## Table of mean nearest-neighbour distance and density for crystals of space group Imm2

The table lists mean nearest-neighbour distance and density for 8 crystals of space group Imm2, calculated with PBEsol in GPAW. The mean atomic mass follows directly from each formula and is not an output of the calculations.

\begin{tabular}{lrrr}
\hline
crystal & mean nearest-neighbour distance (Å) & density (g/cm³) & mean atomic mass (u) \\
\hline
AlGaTlSb3 & 2.697 & 5.93 & 111.1 \\
MgZn2Se3 & 2.459 & 4.60 & 65.3 \\
SiGe3 & 2.406 & 4.61 & 61.5 \\
Al2BAs3 & 2.215 & 4.10 & 48.3 \\
B3SbAsP & 2.062 & 5.08 & 43.3 \\
Si5Ge2C3 & 2.010 & 3.87 & 32.2 \\
Hf2TiVO8 & 1.954 & 7.14 & 48.6 \\
NaLiC2 & 1.827 & 1.50 & 13.5 \\
\hline
\end{tabular}

No crystal in the table exceeds AlGaTlSb3 in mean nearest-neighbour distance (2.697 Å), and none falls below NaLiC2 (1.827 Å). Sorting by mean atomic mass roughly sorts by mean nearest-neighbour distance as well, with larger mean nearest-neighbour distances mostly among crystals of higher mean atomic mass. The tendency fails for Hf2TiVO8 compared with B3SbAsP. Its mean atomic mass is higher (48.6 u against 43.3 u), but its mean nearest-neighbour distance is smaller (1.954 Å against 2.062 Å). Some of these crystals exist only on paper, and calculations of this kind do not show which of them can be made.